This table reports calculated minimum direct gaps for 8 crystals of three elements. The calculations used PBE0@PBE in GPAW. Geometries were taken from a prior relaxation with PBE. The mean atomic mass requires no calculation, since it is fixed by the chemical formula.

```
crystal,structure,minimum direct gap (eV),mean atomic mass (u)
InB2N3,Cm,4.4,30
TaSbO5,Cmmm,2.6,55
K2SnBr6,P4/mnc,3.3,75
HfSiO4,R-3m,6.2,45
MgZn5O6,Cm,3.5,37
Zr3HfS8,P1,2.7,59
Na3LiCl4,P-43m,7.0,27
InPS4,I-4,4.3,46
```

In most cases, the minimum direct gap is smaller where the mean atomic mass is higher. K2SnBr6 and TaSbO5 depart from this tendency. K2SnBr6 has the higher mean atomic mass (75 u against 55 u), yet its minimum direct gap (3.3 eV) is larger than that of TaSbO5 (2.6 eV). With 7.0 eV, Na3LiCl4 shows the largest minimum direct gap of the crystals listed, whereas TaSbO5 shows the smallest minimum direct gap, 2.6 eV.